### Table of band gaps across crystals of space group P3m1 that contain sulfur

The following table gives calculated band gaps for 14 crystals of space group P3m1 that contain sulfur. The calculations used PBE+D3 and were carried out in VASP 6.6.1. Keep in mind that the geometries come from an earlier relaxation with PBE+D3(BJ). The mean atomic mass in the table is not a calculated result. It follows directly from the formula. Calculations of this kind do not tell us whether all of these crystals can be made, and some of them exist only on paper.

```
crystal    mean atomic mass (u)  band gap (eV)
NaGaSeS                   50.94           0.00
Ga4SeS3                   56.76           1.33
Al4Te2SeS                 59.27           0.88
GeSeS                     61.22           0.00
GaAgSeS                   72.16           0.00
GaInSeS                   73.89           0.69
Ga4TeSe2S                 74.56           0.34
SnSeS                     76.58           0.75
Ga4Te2SeS                 80.64           0.27
BiAsS2                    87.01           0.00
In4Se3S                   91.03           0.40
GaHgSeS                   95.34           0.00
GaTlSeS                   96.28           0.18
In4TeSe2S                 97.11           0.23
```

In this table, mean atomic mass and band gap show no clear relation to each other.